For 12 sheets that contain nickel I calculated the net spin moment per atom and band gap with rev-vdW-DF2, using VASP. The results are in the table below.

```
crystal                     form  net moment per atom (μB)  band gap (eV)
NiI2                    4 layers                      0.66           0.00
CoNiI4                  2 layers                      0.48           0.00
TiNiBr2O2               2 layers                      0.33           0.00
MnNiSe2                 2 layers                      0.80           0.00
MnNiTe2                 2 layers                      0.85           0.00
NiSnP2Se6           single layer                      0.20           0.00
NiSO       turned 180°, O over S                      0.26           0.00
Ni2SbPS6                2 layers                      0.20           0.00
NiPbI4                  2 layers                      0.33           0.50
Ni3BrCl5                2 layers                      0.67           0.57
CdNi2Br6            single layer                      0.44           0.83
V2NiO6                  2 layers                      0.22           0.88
```

I see no clear relation between net spin moment per atom and band gap in this table. With almost equal net spin moments per atom, 0.66 μB for NiI2 and 0.67 μB for Ni3BrCl5, the two still differ clearly in band gap: 0.00 eV against 0.57 eV.